# Summary: density of states near the Fermi level and distance to the site's neighbours of point defects in crystals that contain carbon

For 15 point defects in crystals that contain carbon I computed the density of states near the Fermi level and distance to the site's neighbours with PBEsol in VASP 6.6.1. The table gives the results.

| crystal | crystal structure | defect | DOS within 0.4 eV of the Fermi level (states/eV per atom) | mean distance to neighbours (Å) |
|---|---|---|---|---|
| Hf2Ti3C2N3 | Cm | 25% Si | 0.336 | 2.401 |
| HfC | I4/mmm | O-doped, +0.5% biaxial strain in the (001) plane, cell of 32 atoms | 0.168 | 2.355 |
| InFe3C | Pm-3m | 25% Al | 1.004 | 2.623 |
| Sc8CN3 | R-3m | Ta-doped, cell of 24 atoms | 0.665 | 2.143 |
| Hf2TiCN2 | P3m1 | Cl-doped, cell of 24 atoms | 0.329 | 2.429 |
| Hf4CN3 | C2/m | 6.25% Zr | 0.262 | 2.289 |
| Hf2Ti2WC5 | R3m | 6.67% B | 0.250 | 2.269 |
| Ti2Ta3Nb2C7 | R3m | 4.76% B | 0.305 | 2.233 |
| ZrWC2 | P-6m2 | 25% Hf | 0.577 | 2.343 |
| TaMoCN | R3m | F-doped, cell of 28 atoms | 0.384 | 2.498 |
| TaNb3C4 | C2/m | 6.25% H | 0.361 | 2.295 |
| Zr2CN | R-3m | O-doped, cell of 28 atoms | 0.253 | 2.363 |
| Nb2C | CdI2 type | 16.7% N | 0.457 | 2.166 |
| Hf2MoSiC4 | P3m1 | Ta-doped, cell of 32 atoms | 0.533 | 2.047 |
| Ti5TaAl2C4 | P3m1 | 12.5% Zn | 0.337 | 2.962 |

- The distance to the site's neighbours ranges from 2.047 Å for Ta-doped Hf2MoSiC4 to 2.962 Å for Ti5TaAl2C4 with 12.5% Zn.
- Knowing the density of states near the Fermi level of a crystal here says little about its distance to the site's neighbours.
- Hf2Ti3C2N3 with 25% Si and Ti5TaAl2C4 with 12.5% Zn are almost equal in density of states near the Fermi level, at 0.336 states/eV per atom and 0.337 states/eV per atom. Their distances to the site's neighbours, 2.401 Å and 2.962 Å, are clearly apart.